**Table of effective electron mass, Debye temperature and minimum direct gap for crystals of two elements**

For 7 crystals of two elements, the effective electron mass, Debye temperature and minimum direct gap were calculated with r2SCAN, using the unnamed code, and are listed below. The calculations do not determine the mean atomic mass, which the formula gives.

| crystal | structure | electron mass (mₑ) | mean atomic mass (u) | elastic Debye temperature (K) | minimum direct gap (eV) |
|---|---|---|---|---|---|
| Cu2Se | Pn-3m | 0.36 | 69 | 40.00 | 1.92 |
| CuCl | zinc blende | 0.27 | 49 | 185.38 | 0.97 |
| ZnTe | R3m | 0.11 | 96 | 228.99 | 1.81 |
| Sn3N4 | P6_3/m | 0.11 | 59 | 335.52 | 0.54 |
| AlAs | zinc blende | 0.32 | 51 | 406.05 | 2.63 |
| ZnO | rock salt | 0.22 | 41 | 512.53 | 3.01 |
| GeC | zinc blende | 0.32 | 42 | 751.67 | 3.75 |

- Ordering the crystals by Debye temperature shows that the mean atomic mass is generally lower where the Debye temperature is higher.
- Compared with CuCl, Sn3N4 has a higher Debye temperature (335.52 K against 185.38 K) but a mean atomic mass that is higher (59 u against 49 u). This pair runs against the tendency.
- In the table, the Debye temperature of GeC (751.67 K) is the highest, and that of Cu2Se (40.00 K) the lowest.